A look at crystals that contain calcium through their minimum direct gap and Debye temperature

What follows is a table of 8 crystals that contain calcium. For each, the minimum direct gap and Debye temperature come from calculations with PBE, carried out in VASP 6.6.1.

\begin{tabular}{lrr}
\hline
crystal & minimum direct gap (eV) & elastic Debye temperature (K) \\
\hline
CaTiSO2 (P3m1) & 1.9 & 484.2 \\
Ca2ScTaO6 (Pmm2) & 3.1 & 436.5 \\
CaLu2S4 (spinel) & 2.7 & 206.9 \\
Ca2FeH6 (Fm-3m) & 1.4 & 622.7 \\
Ba3CaCl8 (Pm-3m) & 4.8 & 183.1 \\
CaTa2O6 (Fm-3m) & 2.1 & 555.0 \\
Ca4SnPbO8 (P2/m) & 2.0 & 453.9 \\
CsCaIBr2 (P4/mmm) & 4.3 & 153.9 \\
\hline
\end{tabular}

There is a general tendency in the table for a larger minimum direct gap to go along with a lower Debye temperature. One exception is Ca2ScTaO6. Its minimum direct gap of 3.1 eV is larger than the 2.7 eV of CaLu2S4, but its Debye temperature, at 436.5 K, is higher than that of CaLu2S4, at 206.9 K.